Computed values of formation energy and elastic constant C12 for crystals that contain bismuth

The formation energy and elastic constant C12 of 10 crystals that contain bismuth were obtained from MACE-MPA-0 calculations run in MACE, and the results are tabulated here.

| crystal | formation energy (eV/atom) | C12 (GPa) |
|---|---|---|
| LaAlBi2O6 (R3) | -2.26 | 117 |
| LiTiSnBiO6 (R3) | -2.12 | 93 |
| AlBi3O6 (R3) | -1.71 | 109 |
| BaBiAsO6 (P312) | -1.70 | 95 |
| GaInBi2O6 (P-6m2) | -1.57 | 110 |
| LaMgBiSb (P4/nmm) | -0.72 | 42 |
| CsLaBi (I4/mmm) | -0.56 | 12 |
| Na6BiAs (P4/mmm) | -0.35 | 2 |
| YMnBi2 (I4/mmm) | -0.28 | 49 |
| Al4BiSbAs2 (R3m) | -0.21 | 37 |

In most cases, a higher formation energy went with a lower elastic constant C12. The tendency did not hold for GaInBi2O6 and LiTiSnBiO6. GaInBi2O6 had a formation energy of -1.57 eV/atom and an elastic constant C12 of 110 GPa, while LiTiSnBiO6 had -2.12 eV/atom and 93 GPa, so the higher formation energy came with the higher elastic constant C12. The calculated elastic constant C12 was highest for LaAlBi2O6 (117 GPa) and lowest for Na6BiAs (2 GPa).